Isotopically pure lattice thermal conductivity at 300 K and elastic constant C12 for crystals that contain phosphorus: calculated values

The following table holds calculated values of the isotopically pure lattice thermal conductivity at 300 K and elastic constant C12 for 11 crystals that contain phosphorus. The calculations were done with PET-OMat-S in UPET 0.3.1.

```
crystal            lattice thermal conductivity at 300 K, single isotopes (W/(m K))  C12 (GPa)
BP (wurtzite)                                                                   390         60
B3PN2 (I-4m2)                                                                   166         69
In2BP3 (I-4m2)                                                                   10         38
AlGa2As2P (P3m1)                                                                 29         39
LiBeP (P4/nmm)                                                                    8          3
Al7As6P (R3m)                                                                    48         42
Al2SbP (P-4m2)                                                                   34         23
Ga5SbAs3P (R3m)                                                                  15         32
Ga3SbP2 (I-4m2)                                                                  20         23
AlIn3P4 (P-43m)                                                                  33         50
AlGa2Sb2P (I-4m2)                                                                17         19
```

A tendency can be seen for the elastic constant C12 to be higher where the isotopically pure lattice thermal conductivity at 300 K is higher. This does not hold for Al2SbP and In2BP3. The isotopically pure lattice thermal conductivity at 300 K of Al2SbP is higher (34 W/(m K) against 10 W/(m K)), but its elastic constant C12 is lower, at 23 GPa against 38 GPa. A mean elastic constant C12 of 56 GPa is found for the 3 crystals that contain boron, compared with 29 GPa for the rest. The elastic constant C12 ranges from 3 GPa for LiBeP to 69 GPa for B3PN2.